Here we compare volume per atom and density for 13 crystals of three elements. The values come from calculations with PBE, run in the unnamed plane-wave code.

<table>
<tr><th>crystal</th><th>volume per atom (Å³)</th><th>density (g/cm³)</th></tr>
<tr><td>LaScN2 (P4/mmm)</td><td>15.49</td><td>5.7</td></tr>
<tr><td>ZrMo2C2 (P4/mmm)</td><td>12.14</td><td>8.4</td></tr>
<tr><td>RbGeN (Immm)</td><td>28.64</td><td>3.3</td></tr>
<tr><td>Mg3CdS2 (P6/mmm)</td><td>38.18</td><td>1.8</td></tr>
<tr><td>Fe3CoGe4 (R3)</td><td>12.64</td><td>8.5</td></tr>
<tr><td>KTaS3 (P4/mbm)</td><td>22.78</td><td>4.6</td></tr>
<tr><td>Ga3AsP2 (P-4m2)</td><td>21.77</td><td>4.4</td></tr>
<tr><td>GaWTe3 (P4/mmm)</td><td>25.52</td><td>8.3</td></tr>
<tr><td>AgPdS3 (cubic perovskite)</td><td>21.78</td><td>4.7</td></tr>
<tr><td>BaTiO3 (Cm)</td><td>13.29</td><td>5.8</td></tr>
<tr><td>Ca2Ge2N (P6/mmm)</td><td>27.84</td><td>2.9</td></tr>
<tr><td>KYMg6 (Amm2)</td><td>27.65</td><td>2.1</td></tr>
<tr><td>Cd2TeO3 (P6/mmm)</td><td>15.25</td><td>7.3</td></tr>
</table>

There is a tendency here. Crystals with a higher density mostly show a smaller volume per atom. Take GaWTe3 and LaScN2. GaWTe3 has the higher density, 8.3 g/cm³ against 5.7 g/cm³. But its volume per atom is larger, 25.52 Å³ against 15.49 Å³. Density depends on two things: mean atomic mass and volume per atom. For GaWTe3, the volume per atom is larger than for LaScN2. Its atoms, however, are heavier on average, 127 u against 53 u. That makes GaWTe3 the denser crystal. Another case goes against the trend. Compare RbGeN with KYMg6. For density, RbGeN leads with 3.3 g/cm³, while KYMg6 has 2.1 g/cm³. For volume per atom, the order does not follow: RbGeN has 28.64 Å³, KYMg6 has 27.65 Å³, so the value for RbGeN is larger. The mean atomic mass of RbGeN is 57 u. For KYMg6 it is 34 u. This difference is the reason RbGeN is denser, even with its larger volume per atom. Density is mean atomic mass divided by volume per atom. The 3 crystals that contain sulfur have a mean volume per atom of 27.58 Å³. The others average 20.02 Å³.